### Computed outward shift of the neighbours and density of states near the Fermi level for point defects in crystals that contain manganese

Below are r2SCAN values of outward shift of the neighbours and density of states near the Fermi level for 8 point defects in crystals that contain manganese, all calculated with VASP.

| crystal | crystal structure | defect | mean outward shift of neighbours (Å) | DOS within 0.4 eV of the Fermi level (states/eV per atom) |
|---|---|---|---|---|
| MnB2 | P6/mmm | B vacancy, cell of 23 atoms | -0.01 | 0.26 |
| MnAuSn | half-Heusler | Sn vacancy, cell of 23 atoms | 0.02 | 0.31 |
| MnAlGe | P4/nmm | Mn vacancy, cell of 23 atoms | -0.04 | 0.33 |
| MnPtSb | half-Heusler | Pt vacancy, cell of 23 atoms | -0.10 | 0.34 |
| MnNiSb | half-Heusler | Mn vacancy, cell of 23 atoms | 0.04 | 0.43 |
| MnSi | P2_13 | Mn vacancy, cell of 31 atoms | -0.05 | 0.44 |
| Mn2AlGaSn2 | P4mm | Sn-on-Ga antisite, cell of 24 atoms | 0.08 | 0.45 |
| MnPd | CsCl type | Pd vacancy, cell of 31 atoms | -0.08 | 0.47 |

The largest outward shift of the neighbours in the table belongs to the Sn-on-Ga antisite in Mn2AlGaSn2 (0.08 Å), the smallest outward shift of the neighbours to the Pt vacancy in MnPtSb (-0.10 Å). The table shows no clear relation between outward shift of the neighbours and density of states near the Fermi level.